### Crystals that contain silicon compared by minimum direct gap, effective electron mass and effective hole mass

VASP calculations with BLYP give the minimum direct gap, effective electron mass and effective hole mass of the 6 crystals that contain silicon listed here. Structures were relaxed beforehand with PBE.

\begin{tabular}{lrrrr}
\hline
crystal & structure & minimum direct gap (eV) & electron mass (mₑ) & hole mass (mₑ) \\
\hline
SiSn3O8 & Cmmm & 1.2 & 0.215 & 1.6 \\
Hf4SiGeSn2O16 & Pmmm & 2.0 & 0.364 & 1.8 \\
Ti3Si3N8 & P-6 & 2.1 & 1.263 & 1.8 \\
Hf3Si3N8 & P-6 & 2.4 & 0.451 & 3.2 \\
Si3N4 & P6\_3/m & 4.6 & 0.514 & 1.1 \\
Si3N4 & P31c & 4.9 & 0.733 & 1.5 \\
\hline
\end{tabular}

- A larger effective electron mass tends to go with a larger minimum direct gap.
- Counter to this, the minimum direct gap of Ti3Si3N8 (2.1 eV) is smaller than that of Si3N4 (P6_3/m) (4.6 eV), although Ti3Si3N8 has the larger effective electron mass (1.263 mₑ against 0.514 mₑ).
- Si3N4 (P31c) has the largest minimum direct gap (4.9 eV), SiSn3O8 the smallest (1.2 eV).